# Calculated minimum direct gap, density and effective hole mass for crystals of space group Amm2

Using VASP with r2SCAN, I calculated the minimum direct gap, density and effective hole mass of 9 crystals of space group Amm2, as listed below. Unlike the other columns, the mean atomic mass came from the formula alone.

\begin{tabular}{lrrrr}
\hline
crystal & minimum direct gap (eV) & mean atomic mass (u) & density (g/cm³) & hole mass (mₑ) \\
\hline
KYTi2O6 & 3.119 & 32.0 & 4.518 & 1.31 \\
Be3CdSeS3 & 2.272 & 39.3 & 3.662 & 0.49 \\
KScHf2O6 & 4.131 & 53.7 & 6.546 & 1.76 \\
KYHf2O6 & 5.006 & 58.1 & 7.074 & 1.57 \\
MgCd3S4 & 1.984 & 61.2 & 4.115 & 0.49 \\
KLaHf2O6 & 4.331 & 63.1 & 7.628 & 1.37 \\
Ga8As5P3 & 1.401 & 64.1 & 4.891 & 0.18 \\
MgCd3Se4 & 1.446 & 84.7 & 4.977 & 0.35 \\
Ta3VSe10 & 0.478 & 98.8 & 5.116 & 0.71 \\
\hline
\end{tabular}

Crystals with a larger effective hole mass mostly had a larger minimum direct gap as well. Ta3VSe10 and MgCd3Se4 did not fit this. The effective hole mass of Ta3VSe10 was larger (0.71 mₑ against 0.35 mₑ), but its minimum direct gap was smaller, 0.478 eV against 1.446 eV. The 4 crystals that contain potassium had a mean effective hole mass of 1.50 mₑ, against 0.44 mₑ for the rest. With only one element replaced by the next one down its group, the effective hole mass went down each time (KScHf2O6 1.76 mₑ, KYHf2O6 1.57 mₑ, KLaHf2O6 1.37 mₑ).